For 14 crystals that contain aluminium, we calculated the Debye temperature and longitudinal speed of sound with PET-OMat-S+D3(BJ), using UPET. The results are collected in the table below.

```
crystal	structure	elastic Debye temperature (K)	longitudinal speed of sound (km/s)
Al4AsP3	Amm2	485.8	7.2
Sc2AlInN4	P4/mmm	741.2	8.3
AlGa3Ru2	C2	435.8	5.7
AlGa5Sb6	Cm	256.4	4.1
Al4SbAsP2	Pm	382.5	6.0
AlP	R-3m	514.2	7.6
Sc4AlInN6	Cmmm	784.6	8.8
AlInAsP	P3m1	314.5	5.1
MgAlSe2I	P2/m	225.0	3.8
AlGaIn2S6	R3	310.4	5.2
AlP	zinc blende	544.5	8.0
AlInSbAs	Pm	248.3	4.2
YAlInN3	C2/m	595.9	7.1
ScAlGa2In2N6	P1	508.2	6.7
```

As a rule, the longitudinal speed of sound tends to be higher where the Debye temperature is higher. Compare YAlInN3 and AlP (R-3m): YAlInN3 has a higher Debye temperature, 595.9 K against 514.2 K, and still its longitudinal speed of sound of 7.1 km/s is lower than the 7.6 km/s of AlP (R-3m). Averaged over the 3 crystals that contain scandium, the longitudinal speed of sound is 7.9 km/s. For the rest it is 5.8 km/s. The highest longitudinal speed of sound belongs to Sc4AlInN6, at 8.8 km/s. The lowest belongs to MgAlSe2I, at 3.8 km/s.